## Crystals of space group Ima2: lattice parameter b and minimum optical phonon frequency

I calculated the lattice parameter b and minimum optical phonon frequency of 6 crystals of space group Ima2 with PET-OMAD-S, using UPET, and the table lists the results.

| crystal | b (Å) | min. optical phonon at Γ (cm⁻¹) |
|---|---|---|
| TiSnN2 | 7.901 | 85.0 |
| HfMoSi | 6.239 | 108.9 |
| ZrSnN2 | 8.161 | 68.1 |
| HfTaSi | 6.306 | 101.2 |
| HfSnN2 | 8.097 | 60.9 |
| ZrWC | 5.543 | 136.6 |

Where one crystal has a higher minimum optical phonon frequency than another, its lattice parameter b is usually smaller. The lattice parameter b of ZrSnN2 is larger than that of HfSnN2 (8.161 Å against 8.097 Å), even though ZrSnN2 has the higher minimum optical phonon frequency (68.1 cm⁻¹ against 60.9 cm⁻¹). In the series TiSnN2 85.0 cm⁻¹, ZrSnN2 68.1 cm⁻¹, HfSnN2 60.9 cm⁻¹ a single element is replaced by the next one down its group each time, and each replacement lowers the minimum optical phonon frequency. The minimum optical phonon frequency ranges from 60.9 cm⁻¹ for HfSnN2 to 136.6 cm⁻¹ for ZrWC.